**Calculated electron affinity, minimum direct gap and surface energy of films with (010) faces**

Table 1 gives calculated values of electron affinity, minimum direct gap and surface energy for 7 films with (010) faces. The calculations used PBE and were run in the unnamed plane-wave code.

```
crystal          crystal structure    film  electron affinity (eV)  minimum direct gap (eV)  surface energy (J/m²)
SnPb4Te2S3(010)               I4mm  12.5 Å                   3.481                      0.5                    0.0
YInB2N4(010)                    Cm   5.8 Å                   3.534                      0.8                    0.4
Ga2InAs3(010)                 Imm2  18.7 Å                   4.408                      0.4                    0.5
Ga3As2P(010)                  Imm2  12.0 Å                   3.931                      1.1                    0.6
Sc3Al2N5(010)                 Immm   8.9 Å                   3.014                      0.9                    1.0
AlGa4InN6(010)                  Cm   9.8 Å                   4.408                      1.6                    1.5
ScAlGaN3(010)                 C2/c   4.6 Å                   3.193                      0.9                    1.9
```

At 1.6 eV, the minimum direct gap of AlGa4InN6(010) is the largest in the set. At 0.4 eV, that of Ga2InAs3(010) is the smallest. Where the minimum direct gap is larger, the surface energy is usually higher as well. One exception concerns Ga3As2P(010) and ScAlGaN3(010). Of the two, Ga3As2P(010) has the larger minimum direct gap, at 1.1 eV compared with 0.9 eV. Its surface energy of 0.6 J/m² is nevertheless lower than the 1.9 J/m² found for ScAlGaN3(010). Crystals that contain aluminium number 3 in this table. Their mean minimum direct gap is 1.1 eV, compared with 0.7 eV for the others.